Debye temperature, Young's modulus and Poisson's ratio for a set of crystals of four elements

The Debye temperature, Young's modulus and Poisson's ratio given here for 14 crystals of four elements are calculated values (PET-OMat-S, UPET 0.3.1).

| crystal | structure | elastic Debye temperature (K) | Young's modulus (GPa) | Poisson's ratio |
|---|---|---|---|---|
| CsGeBr2Cl | Cm | 121.05 | 13 | 0.24 |
| NiPtRh2Pb8 | P422 | 149.18 | 56 | 0.37 |
| Y4MgScRu2 | R-3m | 168.54 | 32 | 0.42 |
| BeCdHgSe3 | P3m1 | 186.49 | 44 | 0.35 |
| ZnPbSbP | Pmm2 | 197.82 | 53 | 0.30 |
| Na6B2Se5S | P1 | 213.88 | 25 | 0.23 |
| MgZnTeSe | Cc | 226.33 | 49 | 0.31 |
| LaCeAl2Si2 | Imm2 | 382.78 | 127 | 0.22 |
| Zr4Co4Sb3As | P-43m | 402.14 | 202 | 0.25 |
| Ti2Ni2SiGe | P2_1/m | 492.92 | 206 | 0.28 |
| Ta5NbC3N3 | Imm2 | 519.06 | 405 | 0.26 |
| YSc2InN4 | Cmmm | 614.71 | 266 | 0.24 |
| TaV2WC4 | C2/m | 620.16 | 437 | 0.25 |
| HfNb2Mo3N6 | P-62m | 664.17 | 468 | 0.26 |

The Debye temperature tends to increase with the Young's modulus: crystals whose Young's modulus is higher mostly have a higher Debye temperature. An exception is NiPtRh2Pb8: its Young's modulus is higher than that of Na6B2Se5S (56 GPa against 25 GPa), yet its Debye temperature is lower (149.18 K against 213.88 K). For the 3 crystals that contain nitrogen, the mean Debye temperature is 599.31 K. For the remaining crystals it is 287.39 K.